## Calculated density, mean nearest-neighbour distance and formation energy of crystals of three elements

For 11 crystals of three elements, the density, mean nearest-neighbour distance and formation energy were calculated with PBE, using Quantum ESPRESSO 7.5, and are listed below. The calculations do not determine the mean atomic mass, which the formula gives.

| crystal | density (g/cm³) | mean nearest-neighbour distance (Å) | mean atomic mass (u) | formation energy (eV/atom) |
|---|---|---|---|---|
| Ba2SnS4 (Ama2) | 3.98 | 2.61 | 74.52 | -1.46 |
| Hf3Si3N8 (R3) | 7.28 | 1.81 | 52.27 | -1.14 |
| LaFe2Si2 (I4/mmm) | 6.24 | 2.47 | 61.35 | -0.59 |
| Cd5Te4S (R3m) | 5.35 | 2.78 | 110.45 | -0.46 |
| Sn3PbS4 (R-3m) | 5.63 | 2.93 | 86.45 | -0.45 |
| ScVSi2 (Pmma) | 4.14 | 2.60 | 38.02 | -0.34 |
| Mn3CoB2 (Fmm2) | 7.71 | 2.13 | 40.89 | -0.33 |
| TiTaGe4 (F222) | 8.83 | 2.65 | 86.56 | -0.31 |
| SnBi2Te4 (I-4m2) | 6.90 | 3.15 | 149.58 | -0.14 |
| AlOs2W (Heusler) | 16.79 | 2.67 | 147.82 | -0.12 |
| InB2Sb3 (P3m1) | 5.93 | 2.40 | 83.62 | 0.38 |

Across the table, the mean nearest-neighbour distance mostly increases with the mean atomic mass. Compared with ScVSi2, Hf3Si3N8 has a higher mean atomic mass (52.27 u against 38.02 u) but a mean nearest-neighbour distance that is smaller (1.81 Å against 2.60 Å). This pair runs against the tendency. PBE tends to overestimate volumes slightly. The resulting densities are therefore slightly underestimated.